Calculated with PBE in Quantum ESPRESSO, the band gaps of 10 crystals that contain phosphorus are listed here. Unlike the other columns, mean atomic mass is taken from the formula, not calculated.

```
crystal             mean atomic mass (u)  band gap (eV)
Al4Ga3As6P (Cm)                     57.0          1.164
Hf2PC (P-3m1)                      100.0          0.000
RuMoP (P-62m)                       76.0          0.000
Al3AsP2 (Imm2)                      36.3          1.501
In6SbAsP2N2 (P3m1)                  81.3          0.000
Al5GaAs2P4 (Pm)                     39.9          1.492
GaInAsP (Pmm2)                      72.6          0.151
KSn4P3O12 (R3c)                     39.9          3.824
Ga4SbAsP2 (R3m)                     67.2          0.000
Al2GaIn3AsP5 (Cm)                   58.2          0.904
```

As a rule, though not in every case, the crystals with a larger band gap have a lower mean atomic mass. The tendency fails for GaInAsP and Ga4SbAsP2: band gap 0.151 eV against 0.000 eV, mean atomic mass 72.6 u against 67.2 u. The crystal with the larger band gap, GaInAsP, has the higher mean atomic mass.